**Crystals of space group Pm that contain phosphorus: lattice parameter b, band gap, formation energy and lattice parameter a**

The table lists the lattice parameter b, band gap, formation energy and lattice parameter a of 8 crystals of space group Pm that contain phosphorus, calculated with LDA in VASP.

| crystal | b (Å) | band gap (eV) | formation energy (eV/atom) | a (Å) |
|---|---|---|---|---|
| AlInAsP | 4.058 | 0.9 | −0.35 | 7.02 |
| Al2In2As3P | 4.081 | 0.7 | −0.35 | 5.78 |
| Al2InBP4 | 3.697 | 0.7 | −0.29 | 5.39 |
| GaIn5P6 | 4.071 | 0.6 | −0.24 | 7.06 |
| In4SbAs2P | 4.304 | 0.0 | −0.16 | 6.08 |
| Zr4Sb5P3 | 3.723 | 0.0 | −0.69 | 6.98 |
| Zr4As5P3 | 3.583 | 0.0 | −0.98 | 6.61 |
| Zr4Si5P3 | 3.505 | 0.0 | −0.82 | 6.17 |

In4SbAs2P shows the largest lattice parameter b, 4.304 Å, while Zr4Si5P3 shows the smallest lattice parameter b, 3.505 Å. Where the lattice parameter b is larger, the formation energy is usually higher as well. The tendency does not hold for AlInAsP and Al2InBP4. Although AlInAsP has the larger lattice parameter b, 4.058 Å compared with 3.697 Å, its formation energy of −0.35 eV/atom is lower than the −0.29 eV/atom of Al2InBP4. Band gaps calculated with LDA are usually smaller than measured ones.